Young's modulus and elastic constant C12 of crystals of space group P4mm that contain palladium from calculation

Here you find 8 crystals of space group P4mm that contain palladium with their Young's modulus and elastic constant C12, each calculated with PET-OMat-S in UPET 0.3.1.

<table>
<tr><th>crystal</th><th>Young's modulus (GPa)</th><th>C12 (GPa)</th></tr>
<tr><td>Ba2Pd4Ge3P</td><td>89.08</td><td>36.6</td></tr>
<tr><td>MnFe2Ni7Pd2</td><td>218.50</td><td>125.0</td></tr>
<tr><td>Ti2ZnPd</td><td>138.78</td><td>108.8</td></tr>
<tr><td>Ba2Pd4Si3P</td><td>106.51</td><td>43.9</td></tr>
<tr><td>MnFe3Ni2Pd2</td><td>178.25</td><td>12.8</td></tr>
<tr><td>MnFe3Co2Pd2</td><td>178.97</td><td>96.5</td></tr>
<tr><td>FeNi4Pd2Pt</td><td>199.67</td><td>136.9</td></tr>
<tr><td>Mn2Ni3Pd3</td><td>179.66</td><td>115.8</td></tr>
</table>

You can see a tendency for the elastic constant C12 to be higher where the Young's modulus is higher. MnFe3Ni2Pd2 and Ba2Pd4Si3P go against the tendency. The Young's modulus of MnFe3Ni2Pd2 is higher (178.25 GPa, compared with 106.51 GPa), and still its elastic constant C12 is lower: 12.8 GPa compared with 43.9 GPa. Of all entries, MnFe2Ni7Pd2 shows the highest Young's modulus (218.50 GPa) and Ba2Pd4Ge3P the lowest (89.08 GPa).